# Minimum direct gap and mean nearest-neighbour distance of crystals of space group R3m: calculated values

Calculations with LDA in CP2K gave the minimum direct gap and mean nearest-neighbour distance shown below for 16 crystals of space group R3m.

```
crystal      minimum direct gap (eV)  mean nearest-neighbour distance (Å)
Ti3GeO8                        3.498                               1.7553
Al2Ga3N5                       2.473                               1.9018
MgZn3HgS5                      0.848                               2.3323
Zn3Cd2S5                       1.248                               2.3382
Al3Ga2As2P3                    1.308                               2.3670
MgCdSeS                        1.427                               2.4895
AlGaSbAs                       0.485                               2.4930
MoSe2                          1.600                               2.5110
AlIn3Sb3P                      0.272                               2.5685
Mg4TeSe3                       1.324                               2.5844
In4TeSeS2                      0.149                               2.6187
InSbSe3                        0.455                               2.7466
ScSb3Te4Se2                    0.458                               2.8799
ScBiSb2Te6                     0.412                               2.9784
GeBiSbTe4                      0.253                               2.9893
SnTe                           0.192                               3.0458
```

Sorting by minimum direct gap shows a tendency: a larger minimum direct gap is usually paired with a smaller mean nearest-neighbour distance. One exception is MoSe2 against MgZn3HgS5: MoSe2 has the larger minimum direct gap (1.600 eV against 0.848 eV), yet its mean nearest-neighbour distance is larger (2.5110 Å against 2.3323 Å). The extremes of mean nearest-neighbour distance are 3.0458 Å for SnTe and 1.7553 Å for Ti3GeO8.